A look at lattice parameter a, density of states near the Fermi level and density in crystals of space group Pm-3m that contain boron

For 6 crystals of space group Pm-3m that contain boron, the lattice parameter a, density of states near the Fermi level and density listed here come from calculations with PBE, carried out in VASP. Unlike the other columns, the mean atomic mass needs no calculation of this kind, since it comes straight from the formula.

```
crystal  a (Å)  DOS within 0.2 eV of the Fermi level (states/eV per atom)  density (g/cm³)  mean atomic mass (u)
TiTa3B4  4.582                                                        0.2            10.94                  79.2
Sc3BBi   4.689                                                        0.6             5.71                  70.9
Ti3AlB   4.269                                                        0.6             3.87                  36.3
La3AlB   5.292                                                        1.0             5.09                  90.9
Gd3AlB   5.044                                                        1.1             6.59                 101.9
NdB6     4.133                                                        2.0             4.92                  29.9
```

The lattice parameter a spans a range from 4.133 Å for NdB6 up to 5.292 Å for La3AlB. Broadly speaking, a larger lattice parameter a goes hand in hand with a higher mean atomic mass in this table. Not every crystal follows suit. Although Sc3BBi exceeds TiTa3B4 in lattice parameter a, with 4.689 Å against 4.582 Å, its mean atomic mass of 70.9 u is lower than that of TiTa3B4, which is 79.2 u. A mean lattice parameter a of 4.868 Å for the 3 crystals that contain aluminium stands against 4.468 Å for all the others.